Calculated values (PBEsol, VASP 6.6.1) of the formation energy and maximum atomic spin moment are tabulated for 8 crystals that contain silicon.

| crystal | formation energy (eV/atom) | max. spin moment of an atom (μB) |
|---|---|---|
| Ta2VRu3Si3 (Amm2) | -0.61 | 0.318 |
| TaMnSi (P-62m) | -0.61 | 0.665 |
| Zr3V2MoSi3 (Amm2) | -0.70 | 0.976 |
| VNi2Pd3Si2Ge (Pm) | -0.47 | 0.997 |
| FeSiGe (Fmmm) | -0.26 | 1.106 |
| Fe2CoSi (F-43m) | -0.43 | 2.580 |
| SmNi2Si3 (P6/mmm) | -0.68 | 5.336 |
| Eu2Rh4Si3As (Amm2) | -1.04 | 6.446 |

The formation energy of FeSiGe, -0.26 eV/atom, is the highest formation energy in the table. At the other end stands Eu2Rh4Si3As with -1.04 eV/atom. The maximum atomic spin moment does not follow the formation energy in any clear way here.